**Crystals that contain nickel: calculated density of states near the Fermi level, density, formation energy and volume per atom**

Table 1 gives calculated values of density of states near the Fermi level, density, formation energy and volume per atom for 6 crystals that contain nickel. The calculations used r2SCAN+rVV10 and were run in the unnamed code.

| crystal | DOS within 0.2 eV of the Fermi level (states/eV per atom) | density (g/cm³) | formation energy (eV/atom) | volume per atom (Å³) |
|---|---|---|---|---|
| ZnBe6Ni (R-3m) | 0.184 | 4.19 | −0.08 | 8.829 |
| TaNi2Si2 (I4/mmm) | 0.459 | 9.37 | −0.53 | 12.566 |
| TaNi3 (P6_3/mmc) | 0.485 | 12.49 | −0.33 | 11.867 |
| HfNi2Si2 (I4/mmm) | 0.496 | 8.83 | −0.79 | 13.248 |
| NbNi2Si2 (I4/mmm) | 0.545 | 6.98 | −0.61 | 12.680 |
| ZrNi2Si2 (I4/mmm) | 0.547 | 6.53 | −0.86 | 13.471 |

The ranking by formation energy is the exact inverse of the ranking by volume per atom for every crystal in the table.